Films with (001) faces: minimum direct gap and surface energy

This table collects calculated minimum direct gap and surface energy for 9 films with (001) faces. The calculations were carried out in Quantum ESPRESSO with LDA.

```json
[
  {"crystal": "PbS(001)", "crystal structure": "rock salt", "film": "11.7 Å", "minimum direct gap (eV)": 1.051, "surface energy (J/m²)": 0.30},
  {"crystal": "NaF(001)", "crystal structure": "rock salt", "film": "11.3 Å", "minimum direct gap (eV)": 6.009, "surface energy (J/m²)": 0.40},
  {"crystal": "WPbO4(001)", "crystal structure": "I4_1/a", "film": "8.7 Å", "minimum direct gap (eV)": 3.016, "surface energy (J/m²)": 0.46},
  {"crystal": "CaMoO4(001)", "crystal structure": "I4_1/a", "film": "5.5 Å", "minimum direct gap (eV)": 3.678, "surface energy (J/m²)": 0.62},
  {"crystal": "LaYO3(001)", "crystal structure": "C2/m", "film": "5.7 Å", "minimum direct gap (eV)": 3.478, "surface energy (J/m²)": 0.90},
  {"crystal": "MgSiO3(001)", "crystal structure": "Pnma", "film": "4.8 Å", "minimum direct gap (eV)": 3.576, "surface energy (J/m²)": 1.56},
  {"crystal": "TaNO(001)", "crystal structure": "P2_1/c", "film": "10.1 Å", "minimum direct gap (eV)": 1.762, "surface energy (J/m²)": 2.17},
  {"crystal": "SiO2(001)", "crystal structure": "P4_12_12", "film": "5.1 Å", "minimum direct gap (eV)": 3.442, "surface energy (J/m²)": 2.29},
  {"crystal": "SiGeO4(001)", "crystal structure": "P-42_1m", "film": "11.1 Å", "minimum direct gap (eV)": 1.099, "surface energy (J/m²)": 2.85}
]
```

For these crystals, the surface energy and the minimum direct gap seem to vary independently of each other. The minimum direct gap ranges from 1.051 eV for PbS(001) up to 6.009 eV for NaF(001).